**Values of density, volume per atom, lattice parameter c and transverse speed of sound obtained for crystals of space group P6_3/mmc that contain arsenic**

Using VASP 6.6.1 with PBE, the density, volume per atom, lattice parameter c and transverse speed of sound were computed for 6 crystals of space group P6_3/mmc that contain arsenic. The table below summarises the results.

| crystal | density (g/cm³) | volume per atom (Å³) | c (Å) | transverse speed of sound (km/s) |
|---|---|---|---|---|
| TiAs | 5.840 | 17.456 | 12.0970 | 3.506 |
| NaCuAs | 4.256 | 20.996 | 8.8352 | 2.142 |
| NaMgAs | 2.921 | 23.159 | 7.8953 | 2.434 |
| Li3As | 2.474 | 16.062 | 7.7901 | 3.492 |
| Na3As | 2.352 | 25.399 | 9.0566 | 2.393 |
| K3As | 2.064 | 38.658 | 10.3831 | 1.688 |

Of the crystals in the table, TiAs had the highest transverse speed of sound, at 3.506 km/s, and K3As the lowest, at 1.688 km/s. The volume per atom and the transverse speed of sound generally moved in opposite directions: a larger volume per atom mostly went with a lower transverse speed of sound. This tendency did not hold for TiAs and Li3As. Although TiAs had the larger volume per atom (17.456 Å³ against 16.062 Å³), its transverse speed of sound of 3.506 km/s was higher than the 3.492 km/s of Li3As.